**Densities of states near the Fermi level for a set of crystals that contain gold**

Calculated densities of states near the Fermi level are given for 14 crystals that contain gold. The calculations used RPBE and were run in GPAW 26.7.0. The input structures were relaxed with PBEsol prior to this work. Unlike the other columns, the mean atomic mass is obtained from the formula and not computed.

\begin{tabular}{lrrr}
\hline
crystal & structure & mean atomic mass (u) & DOS within 0.2 eV of the Fermi level (states/eV per atom) \\
\hline
Au2BrCl & Amm2 & 127 & 0.184 \\
In2Au2Te3O3 & C2 & 105 & 0.180 \\
InAu2 & P6\_3/mmc & 170 & 0.238 \\
InNiAu & P6\_3/mmc & 123 & 0.447 \\
GaAuSn & I4mm & 128 & 0.424 \\
CuAuSn2 & P-3m1 & 124 & 0.318 \\
GaAu4Pb & R3 & 177 & 0.355 \\
NiAuSn8 & C222 & 121 & 0.381 \\
InCoAu & P6\_3/mmc & 124 & 0.961 \\
CeAuSn & P6\_3mc & 152 & 2.378 \\
AuBiTe2 & P3m1 & 165 & 0.275 \\
ZnAu2SnTe4 & I-42m & 136 & 0.191 \\
AuSbS2 & R-3m & 96 & 0.283 \\
CuAu & P4/mmm & 130 & 0.265 \\
\hline
\end{tabular}

In these data the mean atomic mass is not a useful indicator of the density of states near the Fermi level. Of the crystals listed, CeAuSn has the highest density of states near the Fermi level, at 2.378 states/eV per atom, and In2Au2Te3O3 the lowest, at 0.180 states/eV per atom.